Densities of states near the Fermi level of crystals of space group Immm

Here we look at 8 crystals of space group Immm. The table shows their densities of states near the Fermi level. We calculated these values with PBEsol, using VASP. The mean atomic mass was not computed by the program. It is simply worked out from the formula.

| crystal | mean atomic mass (u) | DOS within 0.2 eV of the Fermi level (states/eV per atom) |
|---|---|---|
| AgPt2SbO4 | 85.47 | 0.822 |
| Zr2NbO6 | 41.26 | 0.619 |
| NbWSi2 | 83.23 | 0.554 |
| Ru2MoB4 | 48.76 | 0.473 |
| CoP4 | 36.57 | 0.459 |
| In3Pd | 112.72 | 0.409 |
| ZrHf2Se6 | 102.45 | 0.353 |
| Co2IrSi6 | 53.18 | 0.332 |

We looked for a connection between the density of states near the Fermi level and the mean atomic mass. In this table, none is clearly visible. Let us start with the density of states near the Fermi level. AgPt2SbO4 has the highest density of states near the Fermi level in the table, at 0.822 states/eV per atom. Co2IrSi6 has the lowest, at 0.332 states/eV per atom.